Computed net spin moments per atom: crystals that contain niobium

For 11 crystals that contain niobium, net spin moments per atom were calculated with PBE, using CP2K. Atomic positions and cells were first relaxed with PBEsol. Unlike the other columns, mean atomic mass needs no calculation beyond the formula.

| crystal | mean atomic mass (u) | net moment per atom (μB) |
|---|---|---|
| NbVRu2O8 (Immm) | 39 | 0.10 |
| Ta3Nb2CrN6 (P3) | 72 | 0.11 |
| Nb3NiSe6 (P6_322) | 81 | 0.14 |
| Nb2Cr2C3 (I4/mmm) | 47 | 0.00 |
| TaNbCr2O8 (Imm2) | 42 | 0.50 |
| TiNbO4 (P2_1/c) | 34 | 0.09 |
| Nb2MoSnO8 (Immm) | 44 | 0.00 |
| Ba4NbRuPb2O12 (I4/mmm) | 67 | 0.10 |
| Nb2CrCN2 (Immm) | 46 | 0.39 |
| NbFeCoSi (F-43m) | 59 | 0.49 |
| NbCrSe2O10 (P4) | 33 | 0.15 |

Sorting by the mean atomic mass leaves the net spin moment per atom without a clear pattern.